Values: volume per atom and minimum optical phonon frequency of 20 crystals that contain oxygen, obtained from SevenNet-l3i5 calculations run in SevenNet.

| crystal | volume per atom (Å³) | min. optical phonon at Γ (cm⁻¹) |
|---|---|---|
| CrGeO4 (Cmmm) | 9.833 | 143.2 |
| TiV3O8 (C2/m) | 10.425 | -62.2 |
| AlInO3 (R3c) | 10.560 | 145.2 |
| ScAl3O6 (Cm) | 10.574 | 140.8 |
| Cu4SiSnO8 (F-43m) | 10.725 | -89.1 |
| TiMnZn2O6 (P4/mmm) | 11.046 | -250.1 |
| TiGe3O6 (P4/mmm) | 11.311 | -278.6 |
| GaInO3 (R3c) | 11.508 | 128.3 |
| HfTi2WO8 (Pmmm) | 11.685 | -236.0 |
| Ta2CuO6 (Cmmm) | 11.735 | 41.8 |
| CaRuO3 (P6_3/mmc) | 12.259 | -233.7 |
| HfSn3O8 (C2/m) | 12.662 | 99.3 |
| HfVO4 (I-4m2) | 12.849 | -198.8 |
| KScIrO4 (I4mm) | 13.038 | -203.9 |
| CsAl2AgO4 (P-6m2) | 13.547 | -63.3 |
| NbSb2O6 (Pbca) | 14.432 | -219.0 |
| ErNbO4 (I-4m2) | 14.960 | -152.3 |
| SrZr2SnO6 (Pmm2) | 15.058 | 56.1 |
| MgHg3O4 (Pm) | 16.801 | 24.0 |
| CsCu3O2 (P-3m1) | 21.879 | 34.3 |

At the extremes of volume per atom stand CsCu3O2 with 21.879 Å³ and CrGeO4 with 9.833 Å³. Here minimum optical phonon frequency and volume per atom vary without a clear connection.

Any negative phonon frequency in the table is an imaginary one, and its presence means that this form of the structure is not stable.